# Band gaps for crystals that contain carbon

Calculated values of band gaps follow for 13 crystals that contain carbon. Method: r2SCAN+D4. Program: VASP. Before these calculations, each structure was relaxed using r2SCAN. Mean atomic mass is taken from the formula rather than calculated.

```
crystal	structure	band gap (eV)	mean atomic mass (u)
LaCO	C2/m	3.393	55.6
Zn2C	P4_2/mnm	0.000	47.6
CaC2	R-3m	3.110	21.4
CaC2	C2/m	2.625	21.4
SiCO4	P2_1	7.293	17.3
Al2Au2C3	R3m	0.000	69.1
SiC	NiAs type	0.000	20.0
SiC	wurtzite	2.657	20.0
CsLuC2O6	C2/c	5.014	42.8
BaMgC2O6	R-3m	4.700	28.2
SiC	zinc blende	1.724	20.0
SiC	P3m1	2.358	20.0
SiC	rock salt	0.000	20.0
```

Mean band gap: 5.100 eV for the 4 crystals that contain oxygen, 1.386 eV for the rest. In this set, the band gap does not follow the mean atomic mass in any clear way.